We calculated the degree of spin polarisation near the Fermi level and net spin moment per atom for 12 crystals that contain manganese with SCAN in VASP 6.6.1. The results are given in the table. All crystal structures had been relaxed beforehand with PBEsol.

| crystal | degree of spin polarisation (%) | net moment per atom (μB) |
|---|---|---|
| Mn3ZnO4 (R-3m) | 59 | 1.875 |
| CsMn2P2 (I4/mmm) | 51 | 0.819 |
| Mn2AlB2 (Cmmm) | 50 | 0.177 |
| Mn2ZnAl (P4/mmm) | 50 | 1.466 |
| MnNi5Pt2 (Cmmm) | 46 | 1.069 |
| Sr2Mn2O5 (P4/mmm) | 45 | 0.764 |
| MnAlGe (P4/nmm) | 26 | 0.706 |
| Mn3In2Re3C2 (P-4m2) | 20 | 0.936 |
| MnNiP (P-62m) | 11 | 0.940 |
| LaMnSi2 (Cmcm) | 10 | 0.505 |
| Mn3Ni2Pt (Cmmm) | 3 | 2.265 |
| MnSnPN (P3m1) | 3 | 0.693 |

Knowing the degree of spin polarisation near the Fermi level of a crystal in this set did not tell us much about its net spin moment per atom.